## A table of lattice parameter c and maximum zone-centre phonon frequency without LO shift for crystals of space group R3 that contain sulfur

We begin with a table of 6 crystals of space group R3 that contain sulfur and their lattice parameter c and maximum zone-centre phonon frequency without LO shift. The values come from calculations with PET-OMat-S+D3(BJ), carried out in UPET.

```
crystal   c (Å)  max. phonon at Γ, no LO shift (cm⁻¹)
Li2ZrSO6  13.02                                   850
Zr3SeS5   17.33                                   328
Hf3SeS5   17.45                                   323
Sn3SeS5   17.59                                   326
Sn3Se4S2  17.90                                   294
Sn3Se5S   18.00                                   279
```

Crystals with a larger lattice parameter c tend to have a lower maximum zone-centre phonon frequency without LO shift. The tendency is not without exceptions. Compare Sn3SeS5 with Hf3SeS5: the lattice parameter c of Sn3SeS5, 17.59 Å, is larger than the 17.45 Å of Hf3SeS5, and yet the maximum zone-centre phonon frequency without LO shift of Sn3SeS5, 326 cm⁻¹, is higher than that of Hf3SeS5, 323 cm⁻¹.

The 3 crystals that contain tin have a mean maximum zone-centre phonon frequency without LO shift of 300 cm⁻¹, while the others average 500 cm⁻¹. Of all the crystals listed, Li2ZrSO6 has the highest maximum zone-centre phonon frequency without LO shift, at 850 cm⁻¹. The lowest maximum zone-centre phonon frequency without LO shift belongs to Sn3Se5S, at 279 cm⁻¹.